**Computed values for silicon vacancies in crystals that contain nitrogen: maximum gap near the Fermi level and maximum atomic spin moment**

For 7 silicon vacancies in crystals that contain nitrogen, the maximum gap near the Fermi level and maximum atomic spin moment were calculated with PBE, using GPAW, and are collected in the table below. The crystal structures were relaxed beforehand with PBEsol.

| crystal | crystal structure | defect | max. gap near the Fermi level (eV) | max. spin moment of an atom (μB) |
|---|---|---|---|---|
| Si2N2O | Cmc2_1 | Si vacancy, cell of 29 atoms | 4.3 | 0.353 |
| Si2GeN4 | P2_1/m | Si vacancy (site 2 of 2), cell of 27 atoms | 2.9 | 0.349 |
| Si3N4 | P31c | Si vacancy (site 2 of 2), cell of 27 atoms | 3.6 | 0.318 |
| Si2CN4 | Aea2 | Si vacancy, cell of 27 atoms | 3.8 | 0.300 |
| Si3Ge3N8 | C2 | Si vacancy (site 1 of 2), cell of 27 atoms | 2.2 | 0.263 |
| Ge2SiN4 | Cc | Si vacancy, cell of 27 atoms | 1.8 | 0.257 |
| Si5GeN8 | I-4 | Si vacancy (site 2 of 2), cell of 27 atoms | 2.6 | 0.228 |

With 4.3 eV, the maximum gap near the Fermi level of the Si vacancy in Si2N2O is the largest in the table. The maximum gap near the Fermi level of the Si vacancy in Ge2SiN4, 1.8 eV, is the smallest. Crystals with a larger maximum gap near the Fermi level tend to have a larger maximum atomic spin moment as well, though not without exception. An exception can be seen in the Si vacancy in Si2CN4 and the Si vacancy in Si2GeN4. With a maximum gap near the Fermi level of 3.8 eV against 2.9 eV, the Si vacancy in Si2CN4 has the larger maximum gap near the Fermi level, and still its maximum atomic spin moment is smaller: 0.300 μB against 0.349 μB for the Si vacancy in Si2GeN4.